We take 6 crystals of four elements and compare their band gap on the k-point mesh and volume per atom, calculated with PBE+U using VASP. Gaps under 0.1 eV are given as zero. The mean atomic mass column comes from the formula alone, not from the calculations.

```
crystal     structure  gap on the k-point mesh (eV)  volume per atom (Å³)  mean atomic mass (u)
Sr2CoBi2O6       Cmmm                           0.0                  15.8                    68
V2ZnCuO7           C2                           0.7                  14.1                    31
Eu2LuNi7C2   P6_3/mmc                           0.0                  13.6                    76
Ca3Nb2CoO9         P1                           2.3                  12.7                    34
V3MnFeO10        C2/m                           0.7                  12.3                    28
SrV2P2O8          R-3                           3.3                  12.2                    29
```

Crystals with a larger volume per atom tend to have a smaller band gap on the k-point mesh, though not in every case. The trend fails for V2ZnCuO7 and Eu2LuNi7C2. V2ZnCuO7 leads in volume per atom, 14.1 Å³ to 13.6 Å³, and yet its band gap on the k-point mesh of 0.7 eV is larger than the 0.0 eV of Eu2LuNi7C2. Same volume per atom roughly, 12.3 Å³ for V3MnFeO10 and 12.2 Å³ for SrV2P2O8, but a clear gap in band gap on the k-point mesh, 0.7 eV against 3.3 eV. Calculations like these do not tell us whether all of these crystals can actually be made. Some of them exist only on paper.